### Calculated volume per atom, density and minimum optical phonon frequency of crystals of space group Pmm2 that contain germanium

We list 8 crystals of space group Pmm2 that contain germanium in the table below. Each row shows the volume per atom, density and minimum optical phonon frequency of one crystal. These values were computed with PET-OMat-S in UPET.

```
crystal,volume per atom (Å³),density (g/cm³),min. optical phonon at Γ (cm⁻¹)
Si5Ge3,21.5,3.453,83.10
HfSi5Ge2C4,14.5,4.903,39.26
ZrNbSiGe,17.7,6.668,27.14
Co5Ni3Si2Ge2,11.2,8.280,-92.48
Co5Pd3Si2Ge2,12.6,8.930,-93.97
Hf2NbGeO8,11.2,8.050,-96.40
Hf2TaGeO8,11.2,9.139,-123.87
Hf2WGeO8,10.9,9.412,-125.61
```

The table shows a tendency. The density mostly falls as the minimum optical phonon frequency grows. Compare Co5Ni3Si2Ge2 with Hf2NbGeO8. The minimum optical phonon frequency is higher for Co5Ni3Si2Ge2 (−92.48 cm⁻¹ against −96.40 cm⁻¹). The density is higher for Co5Ni3Si2Ge2 (8.280 g/cm³ against 8.050 g/cm³). This runs against the tendency. The density ranges from 3.453 g/cm³ for Si5Ge3 to 9.412 g/cm³ for Hf2WGeO8. The mean density is 8.867 g/cm³ for the 3 crystals that contain oxygen. It is 6.447 g/cm³ for all other crystals. By convention, the table reports an imaginary phonon frequency as a negative value. When such a value appears, the structure is not stable in this form.